On the elastic constant C11 and elastic constant C12 of crystals of two elements

For 9 crystals of two elements, the elastic constant C11 and elastic constant C12 were calculated with PBEsol+D3(BJ), using VASP 6.6.1. The results are collected in the following table.

| crystal | structure | C11 (GPa) | C12 (GPa) |
|---|---|---|---|
| AlSb | zinc blende | 84 | 45 |
| InSe | P6_3/mmc | 69 | 25 |
| InTe | P6_3/mmc | 56 | 20 |
| LaS | rock salt | 250 | 23 |
| CdSe | wurtzite | 76 | 51 |
| TlAs | zinc blende | 67 | 43 |
| LuS | rock salt | 329 | 18 |
| GaAs | zinc blende | 115 | 55 |
| MgCl2 | CdI2 type | 77 | 20 |

In this table, knowing the elastic constant C12 of a crystal said little about its elastic constant C11. Among the crystals of the table, GaAs had the highest elastic constant C12, at 55 GPa, and LuS the lowest, at 18 GPa.